Crystals that contain aluminium compared by shear modulus and transverse speed of sound

The table below gives the calculated shear modulus and transverse speed of sound of 12 crystals that contain aluminium, obtained with PET-MAD-S 1.6 in UPET.

```
crystal	shear modulus (GPa)	transverse speed of sound (km/s)
AlGa4N5 (R-3m)	158.3	4.8
Y2Al5N7 (R-3m)	141.1	5.4
YSc4AlIn2N8 (C2/m)	121.0	4.6
AlRu (P2_13)	82.1	3.3
AlGaInP3 (Cm)	41.1	3.3
AlGa2SbP2 (P3m1)	39.5	3.1
Al5Sb2As3 (Imm2)	34.6	3.0
AlIn5SbAs3PN (P1)	30.0	2.4
Al5GaSb5As (Pmm2)	29.1	2.6
Al2In2Sb2AsP (Pm)	26.9	2.4
AlIn2Sb3 (I-4m2)	22.6	2.1
LiAl2AgTe4 (I-4)	16.2	1.9
```

The highest shear modulus belongs to AlGa4N5 (158.3 GPa), the lowest shear modulus to LiAl2AgTe4 (16.2 GPa). Crystals with a higher shear modulus tend to have a higher transverse speed of sound as well. The tendency does not hold for AlGa4N5 against Y2Al5N7: the shear modulus is higher for AlGa4N5 (158.3 GPa against 141.1 GPa), whereas its transverse speed of sound is lower (4.8 km/s against 5.4 km/s).